## Calculated band gap, volume per atom and density for crystals that contain oxygen

This entry collects band gap, volume per atom and density of 12 crystals that contain oxygen. We calculated everything with PBEsol, using VASP.

```
crystal     structure  band gap (eV)  volume per atom (Å³)  density (g/cm³)
CaCuSO           Pmmm          0.000                  16.0            3.933
ZnSnO2             Cm          1.219                  16.0            5.608
HfNbSnPbO6      F-43m          0.000                  13.4            8.562
LuTaO4           Imm2          2.268                  12.8            9.062
CaSc2ZrO6         R32          3.132                  12.2            4.332
Cu3Sn4O12        Im-3          0.000                  11.6            6.470
BaLaFe2O6         R32          0.000                  11.5            6.986
HfSiSn2O8        Pmmm          1.585                  11.3            7.035
Nb4CNO2          R-3m          0.000                  11.1            8.031
HfIrRu2O8        P2/m          0.000                  10.9            8.889
CoO               R3m          0.000                  10.6            5.883
ZrTi2O6         P-3m1          1.542                   9.7            5.375
```

Volume per atom and density look unrelated in this set, at least as far as we can tell from the table. Mean atomic mass divided by volume per atom gives the density. In u and Å³, a factor of 1.6605 converts this to g/cm³.